Here are effective hole mass, effective electron mass, minimum direct gap and volume per atom for 6 crystals of space group R-3m. Every value was calculated with r2SCAN, using VASP 6.6.1. These results say nothing about whether all the crystals can be made, and some of them exist only on paper.

| crystal | hole mass (mₑ) | electron mass (mₑ) | minimum direct gap (eV) | volume per atom (Å³) |
|---|---|---|---|---|
| LiBiSe2 | 1.112 | 0.2 | 1.4 | 24.197 |
| Mg4SnSe3S2 | 0.824 | 0.4 | 2.2 | 20.642 |
| Li4ZnP2 | 0.652 | 0.7 | 2.2 | 17.986 |
| Y2ScGaN4 | 0.595 | 0.3 | 1.8 | 12.510 |
| YAl2CNO | 0.454 | 0.4 | 1.4 | 12.206 |
| ZrGe5N8 | 0.447 | 0.2 | 1.3 | 10.669 |

If you order the table by effective hole mass, you get the same order as by volume per atom, with no exceptions.